Crystals of space group C2/m: shear modulus, band gap, minimum optical phonon frequency and formation energy

This table covers 10 crystals of space group C2/m. For each, it gives the shear modulus, band gap, minimum optical phonon frequency and formation energy. We calculated them with PBEsol in the unnamed plane-wave code.

| crystal | shear modulus (GPa) | band gap (eV) | min. optical phonon at Γ (cm⁻¹) | formation energy (eV/atom) |
|---|---|---|---|---|
| ScGaO3 | 65.1 | 3.458 | 90 | -2.780 |
| Mg4ZnO5 | 110.7 | 3.449 | 144 | -2.490 |
| Sc7AlN8 | 162.3 | 0.000 | 170 | -1.939 |
| ZrTi5N6 | 187.6 | 0.000 | 166 | -1.894 |
| Al2CuRh | 59.5 | 0.000 | 133 | -0.453 |
| Al5Cu3Ru2 | 78.5 | 0.000 | 86 | -0.450 |
| CdSn5Se6 | 24.8 | 0.000 | 40 | -0.443 |
| Zr2Ta2ReW | 78.0 | 0.000 | 112 | -0.214 |
| TaCo5 | 105.0 | 0.000 | 136 | -0.084 |
| TaCu5 | 53.7 | 0.000 | 83 | 0.097 |

The shear modulus is highest for ZrTi5N6, at 187.6 GPa. It is lowest for CdSn5Se6, at 24.8 GPa. There is a trend between the minimum optical phonon frequency and the shear modulus. Crystals with a higher minimum optical phonon frequency mostly show a higher shear modulus. Al2CuRh and Al5Cu3Ru2 break the pattern. The minimum optical phonon frequency is 133 cm⁻¹ for Al2CuRh and 86 cm⁻¹ for Al5Cu3Ru2. The shear modulus is 59.5 GPa for Al2CuRh and 78.5 GPa for Al5Cu3Ru2, so that of Al2CuRh is lower.